The table lists the ionisation energy and band gap of 10 films that contain aluminium, calculated with MS2 in VASP. The structures had been relaxed with PBE before these calculations.

| crystal | crystal structure | film | ionisation energy (eV) | band gap (eV) |
|---|---|---|---|---|
| Al2GaAs2P(010) | – | 12 Å, P at the surface | 5.47 | 1.328 |
| AlGaIn2As4(010) | Cm | 6.3 Å | 5.23 | 0.568 |
| Al2GaAs3(010) | – | 12 Å, As at the surface | 5.40 | 1.316 |
| Al2GaSbAs2(010) | – | 12 Å, Sb at the surface | 4.83 | 0.800 |
| Sc2AlN3(10-10) | P-3m1 | 13.4 Å | 3.96 | 1.018 |
| AlSb(110) | zinc blende | 11.0 Å | 5.12 | 0.821 |
| Al2O3(100) | C2/m | 17.4 Å | 7.00 | 4.628 |
| ScAlO3(001) | Pnma | 9.9 Å | 6.47 | 3.834 |
| AlN(10-10) | wurtzite | 8.1 Å | 5.70 | 2.738 |
| Al5As4P(11-20) | R3m | 8.0 Å | 5.74 | 1.521 |

The band gap is usually larger where the ionisation energy is higher. Compared with Sc2AlN3(10-10), AlGaIn2As4(010) has a higher ionisation energy (5.23 eV versus 3.96 eV) and yet a smaller band gap (0.568 eV versus 1.018 eV).